For 7 point defects in crystals that contain carbon, the table gives the distance to the site's neighbours, change in volume per atom and density of states near the Fermi level as calculated with r2SCAN in VASP.

| crystal | crystal structure | defect | mean distance to neighbours (Å) | change in volume (%) | DOS within 0.4 eV of the Fermi level (states/eV per atom) |
|---|---|---|---|---|---|
| TiMoC | I-4m2 | 10% N | 2.07 | -0.489 | 0.60 |
| ZrTiCN | P4mm | Cl-doped, cell of 32 atoms | 2.48 | 2.752 | 0.32 |
| TiNbAlC | P-6m2 | 12.5% N | 2.14 | -0.501 | 0.34 |
| TiTa2Nb3C6 | Pm | 16.7% Cl | 2.58 | 9.608 | 0.41 |
| Cr23C6 | Fm-3m | Si-doped, cell of 29 atoms | 2.26 | 3.749 | 0.83 |
| ZrTa2C3 | P-3m1 | N-doped, cell of 36 atoms | 2.32 | -0.259 | 0.27 |
| Hf8C5 | R-3m | 3.12% Zr | 2.29 | 0.183 | 0.38 |

Crystals with a larger change in volume per atom mostly have a larger distance to the site's neighbours as well. Compare Si-doped Cr23C6 and N-doped ZrTa2C3: the change in volume per atom of Si-doped Cr23C6 is larger (3.749 % against -0.259 %), but its distance to the site's neighbours is smaller (2.26 Å against 2.32 Å).